**Calculated effective hole mass and band gap of crystals of three elements**

Included here are 7 crystals of three elements, each with its effective hole mass and band gap. The calculations were carried out in VASP at the r2SCAN level. The crystal structures had been relaxed beforehand with PBE+D3(BJ), not with the method used for these calculations.

| crystal | structure | hole mass (mₑ) | band gap (eV) |
|---|---|---|---|
| MgIn2Se4 | R-3m | 1.64 | 0.87 |
| W4Se7S | P3m1 | 0.90 | 0.86 |
| Hf5Se4S6 | Cm | 0.57 | 0.77 |
| InAgI4 | P2/m | 0.86 | 0.76 |
| TiPtS4 | P2/m | 0.48 | 0.45 |
| SbAsSe3 | R3m | 0.45 | 0.36 |
| Zr4Se3S5 | P3m1 | 0.28 | 0.31 |

As a rule, though not without exception, a larger effective hole mass is accompanied by a larger band gap in this set. InAgI4 and Hf5Se4S6 go against this tendency. The effective hole mass of InAgI4 is larger (0.86 mₑ compared with 0.57 mₑ), but its band gap, at 0.76 eV, is smaller than the 0.77 eV of Hf5Se4S6. Of the crystals listed, Zr4Se3S5 has the smallest band gap (0.31 eV) and MgIn2Se4 the largest (0.87 eV).